# Crystals of three elements: basal-plane phonon-limited resistivity at 300 K and volume per atom

Calculated with r2SCAN in the unnamed code, the basal-plane phonon-limited resistivity at 300 K and volume per atom of 13 crystals of three elements are summarized in the following table.

```
crystal  structure  basal-plane phonon-limited resistivity at 300 K (μΩ cm)  volume per atom (Å³)
ScHfAl      P4/nmm                                                    58.77                22.020
MgZr2Ti     P4/mmm                                                    41.39                21.638
TaNb2W5     I4/mmm                                                     4.02                16.545
NbWMo         I4mm                                                     3.62                16.418
TiTaAl6     P4/mmm                                                    14.79                15.647
WSiGe         I4mm                                                    16.20                14.225
AlRu2Si     P4/mmm                                                     5.50                12.715
Zr4CN3      I4/mmm                                                    12.70                12.317
ZrNbC2      P4/mmm                                                    31.36                12.085
GaNi5As     P4/mmm                                                    15.02                11.902
TaNbC2       P-3m1                                                    40.48                11.791
ScTiN2      P4/mmm                                                    22.87                10.333
Ti3VC4      I4/mmm                                                    33.22                 9.791
```

In the present data, volume per atom and basal-plane phonon-limited resistivity at 300 K vary largely independently of each other.